Calculated linear thermal expansion coefficient at 300 K and refractive index of crystals that contain sulfur

For 10 crystals that contain sulfur, the linear thermal expansion coefficient at 300 K and refractive index were calculated with PBEsol. The calculations were run in VASP, and the results are collected in the table.

```
crystal     structure  linear thermal expansion at 300 K (×10⁻⁶/K)  long-wavelength refractive index
Na8SeS3         Pm-3m                                        25.21                              1.91
MgZnSeS          P3m1                                         5.97                              2.35
Be2SeS          P-4m2                                         6.41                              2.40
AlPS4             I-4                                        12.19                              2.34
Sr3CaS4         Pm-3m                                        13.91                              2.23
Ba4SeS3         Pm-3m                                        13.41                              2.26
Li2ZnSnS4       I-42m                                         8.66                              2.30
MgS            P6_3mc                                         4.19                              2.03
RbYS2            R-3m                                        14.35                              2.24
Na2In2SeS3         Cm                                        19.15                              2.53
```

The refractive index of Na2In2SeS3, 2.53, is the highest value in the table. At the other end, 1.91 is obtained for Na8SeS3. No clear relation between refractive index and linear thermal expansion coefficient at 300 K is seen in this table.